**Calculated minimum direct gaps of crystals of space group Pmm2**

For 15 crystals of space group Pmm2, the table gives the minimum direct gaps, as calculated with PBE in CP2K. Before these calculations, the structures had been relaxed with rev-vdW-DF2. Unlike the other columns, the mean atomic mass is not a result of the calculations but of the formula.

| crystal | minimum direct gap (eV) | mean atomic mass (u) |
|---|---|---|
| NbInPb2O6 | 2.4 | 71.81 |
| Al2B2AsN3 | 1.4 | 24.07 |
| AlB3N4 | 2.7 | 14.43 |
| NbPb2SbO6 | 1.2 | 72.51 |
| W3MoTe8 | 0.8 | 139.02 |
| TaSn2BiO6 | 1.6 | 72.33 |
| NbSn2SbO6 | 1.2 | 54.81 |
| AlB3As4 | 1.0 | 44.89 |
| Sr2TaBiO6 | 2.2 | 66.12 |
| Al2B2PN3 | 1.6 | 18.57 |
| AlB3P4 | 1.0 | 22.91 |
| TaPb2SbO6 | 1.2 | 81.31 |
| NbPb2BiO6 | 1.6 | 81.23 |
| InPb2PO6 | 1.1 | 65.62 |
| VInPb2O6 | 1.3 | 67.62 |

Range of the minimum direct gap: from 0.8 eV for W3MoTe8 to 2.7 eV for AlB3N4. The mean atomic mass does not follow the minimum direct gap in any clear way. Of the crystals, 3 contain nitrogen. Their mean minimum direct gap is 1.9 eV, against 1.4 eV for the others.